Films with (001) faces that contain oxygen: electron affinity, minimum direct gap and ionisation energy

Listed below are 14 films with (001) faces that contain oxygen with their electron affinity, minimum direct gap and ionisation energy, as obtained from LAK calculations in VASP. All structures had been relaxed with PBE before these calculations.

| crystal | crystal structure | film | electron affinity (eV) | minimum direct gap (eV) | ionisation energy (eV) |
|---|---|---|---|---|---|
| SrO(001) | rock salt | 7.8 Å | 1.22 | 2.640 | 3.862 |
| LuNbO4(001) | P2_1 | 16.0 Å | 1.23 | 2.971 | 4.114 |
| NaBiO2(001) | C2/c | 9.6 Å | 2.36 | 2.381 | 4.717 |
| KSeClO3(001) | – | 7 Å, Se at the surface | 4.43 | 1.617 | 6.033 |
| ZnSn2O5(001) | Cmcm | 5.2 Å | 6.01 | 0.403 | 6.373 |
| LuScO3(001) | C2/m | 5.9 Å | 2.35 | 4.038 | 6.385 |
| Ag2CO3(001) | P2_1/m | 15.0 Å | 5.25 | 1.288 | 6.428 |
| CdSnO3(001) | Pnma | 5.6 Å | 5.27 | 1.417 | 6.559 |
| SnO2(001) | I4_1/amd | 10.4 Å | 6.38 | 0.377 | 6.645 |
| LiAlO2(001) | P4_12_12 | 7.9 Å | 2.35 | 4.309 | 6.658 |
| Ag2SO4(001) | Fddd | 9.2 Å | 4.84 | 1.873 | 6.718 |
| TiO2(001) | C2/m | 12.7 Å | 4.28 | 3.291 | 7.311 |
| ZnWO4(001) | P2/c | 10.0 Å | 4.50 | 3.870 | 8.146 |
| AlPO4(001) | P2_1 | 13.5 Å | 3.31 | 4.968 | 8.274 |

The table shows a tendency for the minimum direct gap to be smaller in crystals whose electron affinity is larger. The tendency does not hold in every case. Compare AlPO4(001) and SrO(001): the former has the larger electron affinity (3.31 eV against 1.22 eV), but its minimum direct gap is larger (4.968 eV against 2.640 eV). For the 3 entries that contain tin, the mean minimum direct gap is 0.732 eV, compared with 3.022 eV for all other entries.